## Calculated density, maximum atomic spin moment and mean nearest-neighbour distance of crystals of space group Pmm2

Calculations with PBEsol in VASP yield the density, maximum atomic spin moment and mean nearest-neighbour distance of 7 crystals of space group Pmm2, which the table collects.

```
crystal,density (g/cm³),max. spin moment of an atom (μB),mean nearest-neighbour distance (Å)
Ni2AgAu,12.695,0.4,2.66
V2AuBiO6,7.792,0.7,1.92
Co3Cu2AgSn2,9.813,1.2,2.56
CoNiRu,10.543,1.6,2.43
Hf2NbVO8,8.448,1.7,2.01
Co6NiPd,9.812,1.7,2.44
Co3Ni2Pt3,14.841,1.8,2.54
```

As a tendency, the density is higher in those crystals whose mean nearest-neighbour distance is larger. Ni2AgAu and Co3Ni2Pt3 depart from this pattern. The mean nearest-neighbour distance is larger for Ni2AgAu (2.66 Å) than for Co3Ni2Pt3 (2.54 Å), yet the density of Ni2AgAu, at 12.695 g/cm³, is lower than the 14.841 g/cm³ found for Co3Ni2Pt3. Among the crystals, 4 contain nickel. Their densities average 11.973 g/cm³, those of the others 8.684 g/cm³.